**Electron affinity, band gap and ionisation energy for films that contain gallium**

We calculated the electron affinity, band gap and ionisation energy for 10 films that contain gallium with rSCAN in GPAW 26.7.0, and the results are listed below. Before these calculations, the crystal structures had been relaxed with a different method, PBEsol.

| crystal | crystal structure | film | electron affinity (eV) | band gap (eV) | ionisation energy (eV) |
|---|---|---|---|---|---|
| AlGaO3(100) | C2/m | 5.8 Å | 3.448 | 3.8 | 7.27 |
| Ga2O3(0001) | R-3c | 4.5 Å | 3.552 | 3.0 | 6.56 |
| Sc2GaInO6(10-10) | P-3m1 | 11.7 Å | 3.188 | 2.5 | 5.67 |
| GaInO3(0001) | R-3 | 18.8 Å | 4.243 | 2.3 | 6.56 |
| AlGa2AsP2(11-20) | P3m1 | 3.9 Å | 3.761 | 2.2 | 5.92 |
| GaAs(10-10) | wurtzite | 6.9 Å | 3.886 | 1.4 | 5.27 |
| GaCuSe2(110) | I-42d | 7.9 Å | 3.986 | 1.4 | 5.37 |
| ScGa2InN4(010) | – | 12 Å, Sc at the surface | 2.394 | 1.3 | 3.69 |
| GaP(110) | zinc blende | 13.5 Å | 4.423 | 1.2 | 5.64 |
| GaInS3(010) | Cc | 10.0 Å | 5.042 | 0.8 | 5.83 |

- There is a tendency here: a higher ionisation energy usually goes along with a larger band gap.
- GaInS3(010) and GaAs(10-10) go against this. With 5.83 eV, GaInS3(010) has the higher ionisation energy (for GaAs(10-10) it is 5.27 eV), but the band gap of GaInS3(010), 0.8 eV, is smaller than that of GaAs(10-10), 1.4 eV.
- Here is one more case that breaks the pattern. The ionisation energy is higher for AlGa2AsP2(11-20) (5.92 eV) than for Sc2GaInO6(10-10) (5.67 eV), yet the band gap of AlGa2AsP2(11-20), 2.2 eV, is smaller than the 2.5 eV found for Sc2GaInO6(10-10).
- The ionisation energy runs from 3.69 eV for ScGa2InN4(010) up to 7.27 eV for AlGaO3(100).
- The ionisation energy is almost equal for AlGa2AsP2(11-20) (5.92 eV) and GaInS3(010) (5.83 eV). Their band gap, however, differs clearly, with 2.2 eV for AlGa2AsP2(11-20) and 0.8 eV for GaInS3(010).